## Crystals of three elements: birefringence and static permittivity

The table below lists the birefringence and static permittivity of 15 crystals of three elements, calculated with r2SCAN in the unnamed code. I added the mean atomic mass for comparison. It comes from the formula, not from the calculations.

| crystal | birefringence, extraordinary less ordinary index | mean atomic mass (u) | static relative permittivity |
|---|---|---|---|
| Cs2PtCl6 (Fm-3m) | 0.000 | 74.84 | 5 |
| Cs2ZrF6 (Fm-3m) | 0.000 | 52.34 | 7 |
| HfGeO4 (I4_1/amd) | 0.104 | 52.52 | 14 |
| Mg2TiO4 (spinel) | 0.000 | 22.92 | 10 |
| TaCu3Se4 (P-43m) | 0.000 | 85.93 | 7 |
| AlAuS2 (P6_3/mmc) | 0.363 | 72.02 | 10 |
| MgCN2 (R-3m) | 0.505 | 16.08 | 8 |
| Be4Se3S (P-43m) | 0.000 | 38.13 | 7 |
| RbLaS2 (R-3m) | −0.235 | 72.12 | 12 |
| ZnBeSe2 (P-4m2) | 0.024 | 58.08 | 9 |
| YAl3O6 (R3) | −0.039 | 26.58 | 13 |
| TiPtSn (half-Heusler) | 0.000 | 120.55 | 24 |
| ScSbO3 (R3m) | −0.118 | 42.94 | 12 |
| Al2TeS2 (I4_1md) | −0.056 | 49.14 | 7 |
| ZnBeSe2 (R3m) | 0.028 | 58.08 | 9 |

In this table, the birefringence and the static permittivity are not related in any clear way. The lowest birefringence belongs to RbLaS2, at -0.235. The highest belongs to MgCN2, at 0.505.